Table of transverse speed of sound and elastic constant C13 for crystals that contain platinum

Below are transverse speed of sound and elastic constant C13 for 12 crystals that contain platinum. They come from calculations with PET-OMat-S, carried out in UPET 0.3.1.

```
crystal              transverse speed of sound (km/s)  C13 (GPa)
Pt3N (P6_322)                                   1.115      210.2
Ni3PtRu4 (P4/mmm)                               3.016      199.9
Pt2RhIr (P3m1)                                  2.050      179.3
MnFe6PdPt2 (P4mm)                               2.452      151.0
MnFe4CoPt2 (P-6m2)                              2.203      141.6
Fe2CoPt5 (I4/mmm)                               2.423      132.6
CoCuPt (P3m1)                                   2.443      109.5
Cu6Pt (R-3m)                                    2.292      102.4
Ag4Pt3Ir (P-6m2)                                1.924       97.9
Sc3Al3Ga2Pt (P-62m)                             3.496       65.4
In2Pt (I4/mcm)                                  1.490       65.3
AgPtSn2 (P-3m1)                                 1.391       62.3
```

In this table I see no clear relation between elastic constant C13 and transverse speed of sound.